**A table of crystals of three elements with their estimated Vickers hardness, Poisson's ratio and density**

The following table collects the estimated Vickers hardness, Poisson's ratio and density for 10 crystals of three elements. Every entry comes from a calculation with SevenNet-l3i5 in SevenNet.

\begin{tabular}{lrrrr}
\hline
crystal & structure & estimated Vickers hardness (GPa) & Poisson's ratio & density (g/cm³) \\
\hline
Si16Ge3C & P1 & 6.58 & 0.28 & 2.85 \\
B4AsP3 & Amm2 & 9.79 & 0.29 & 3.56 \\
Al5GaN6 & R3 & 16.79 & 0.26 & 3.70 \\
Ga3In2P5 & C2 & 5.68 & 0.25 & 4.30 \\
GaAlSb2 & Pmn2\_1 & 2.57 & 0.29 & 4.72 \\
In4As3P & Amm2 & 3.59 & 0.29 & 5.14 \\
GaInSb2 & P3m1 & 2.18 & 0.32 & 5.35 \\
GaIn3Sb4 & P-43m & 2.01 & 0.33 & 5.36 \\
GaIn5N6 & R3 & 8.35 & 0.32 & 6.58 \\
GeSn2N4 & I-42d & 9.63 & 0.30 & 6.67 \\
\hline
\end{tabular}

There is a clear tendency here: where the density is higher, the Poisson's ratio is usually higher too. A departure from this is found for Ga3In2P5 and Si16Ge3C. Although the density of Ga3In2P5 is higher (4.30 g/cm³ versus 2.85 g/cm³), its Poisson's ratio is lower (0.25 versus 0.28).

The highest Poisson's ratio in the table belongs to GaIn3Sb4 (0.33). The lowest belongs to Ga3In2P5 (0.25). Among the crystals, 3 contain antimony. Their Poisson's ratio averages 0.31, and that of the other crystals averages 0.28.